Computed formation energy, lattice parameter c and density of crystals of space group I4/mcm

Here we have 11 crystals of space group I4/mcm, and the table gives their formation energy, lattice parameter c and density as we calculate them with rev-vdW-DF2 in CP2K.

```
crystal  formation energy (eV/atom)  c (Å)  density (g/cm³)
TiV4Si3                     −0.5160  4.701            5.232
InSe                        −0.4620  6.885            5.701
NbV4Si3                     −0.4607  4.847            5.774
AlTlSe2                     −0.7866  6.432            6.066
HfV4Si3                     −0.4027  4.872            6.895
TaV4Si3                     −0.4439  4.896            7.090
TlS                         −0.3436  6.955            7.360
TlSe                        −0.2746  7.141            8.009
WAs2                         0.1865  5.685           10.757
WSb2                         0.4801  5.721           10.796
WBi2                         0.7625  5.616           13.312
```

The table shows a clear tendency. Crystals whose density is higher mostly have a formation energy that is higher too. Not every pair follows it. AlTlSe2 has a density of 6.066 g/cm³ and InSe one of 5.701 g/cm³, but the formation energy of AlTlSe2 is −0.7866 eV/atom, which is lower than the −0.4620 eV/atom of InSe. If we scan the formation energy column, WBi2 comes out on top and AlTlSe2 ends up at the bottom.